### Table of elastic constant C11 and mean nearest-neighbour distance for crystals of three elements

For 13 crystals of three elements, elastic constant C11 and mean nearest-neighbour distance were calculated with SevenNet-0 in SevenNet and are tabulated below.

```json
[
  {"crystal": "Mg6ZnSe7", "structure": "R-3m", "C11 (GPa)": 108.8, "mean nearest-neighbour distance (Å)": 2.7415},
  {"crystal": "RuWMo2", "structure": "Heusler", "C11 (GPa)": 304.4, "mean nearest-neighbour distance (Å)": 2.7232},
  {"crystal": "ZrWN2", "structure": "P3m1", "C11 (GPa)": 428.1, "mean nearest-neighbour distance (Å)": 2.2223},
  {"crystal": "MoSiGe", "structure": "I4mm", "C11 (GPa)": 240.9, "mean nearest-neighbour distance (Å)": 2.6552},
  {"crystal": "VAlBi", "structure": "P3_112", "C11 (GPa)": 75.2, "mean nearest-neighbour distance (Å)": 2.8636},
  {"crystal": "Si3Ge3N8", "structure": "R3", "C11 (GPa)": 398.4, "mean nearest-neighbour distance (Å)": 1.7743},
  {"crystal": "Cs3PBr6", "structure": "Fm-3m", "C11 (GPa)": 28.0, "mean nearest-neighbour distance (Å)": 2.9675},
  {"crystal": "In2SbP", "structure": "P3m1", "C11 (GPa)": 52.6, "mean nearest-neighbour distance (Å)": 2.6540},
  {"crystal": "ZrWN", "structure": "P3m1", "C11 (GPa)": 298.1, "mean nearest-neighbour distance (Å)": 2.2213},
  {"crystal": "Ni3Si5As", "structure": "P3m1", "C11 (GPa)": 173.4, "mean nearest-neighbour distance (Å)": 2.3313},
  {"crystal": "Al2Cu9Ru", "structure": "P-3m1", "C11 (GPa)": 189.4, "mean nearest-neighbour distance (Å)": 2.5026},
  {"crystal": "Sc4AgPb", "structure": "P-6m2", "C11 (GPa)": 84.9, "mean nearest-neighbour distance (Å)": 2.9642},
  {"crystal": "AlInO3", "structure": "R32", "C11 (GPa)": 305.9, "mean nearest-neighbour distance (Å)": 1.9913}
]
```

Values of elastic constant C11 run from 28.0 GPa (Cs3PBr6) up to 428.1 GPa (ZrWN2). Broadly, a crystal with a larger mean nearest-neighbour distance has a lower elastic constant C11.

One case against the tendency is RuWMo2 versus Ni3Si5As: mean nearest-neighbour distance 2.7232 Å against 2.3313 Å, but elastic constant C11 304.4 GPa against 173.4 GPa, so the elastic constant C11 of RuWMo2 is higher. The 3 crystals that contain nitrogen have a mean elastic constant C11 of 374.9 GPa, the others one of 156.3 GPa.